Calculations with rev-vdW-DF2 in VASP gave the elastic constant C11 and mean nearest-neighbour distance listed here for 6 crystals that contain tungsten.

| crystal | C11 (GPa) | mean nearest-neighbour distance (Å) |
|---|---|---|
| WMo3Te6Se2 (P-6m2) | 139.3 | 2.67 |
| WSnSe4 (P-6m2) | 111.1 | 2.66 |
| WMoSe4 (P-6m2) | 184.0 | 2.54 |
| WTeS (P6_3mc) | 185.5 | 2.53 |
| TiWSe2S2 (P3m1) | 166.8 | 2.46 |
| WMoSe2S2 (P3m1) | 208.2 | 2.46 |

As a tendency, crystals with a higher elastic constant C11 showed a smaller mean nearest-neighbour distance. A counterexample was WTeS compared with TiWSe2S2. Its elastic constant C11 of 185.5 GPa exceeded the 166.8 GPa of TiWSe2S2, but its mean nearest-neighbour distance of 2.53 Å was larger than the 2.46 Å of TiWSe2S2.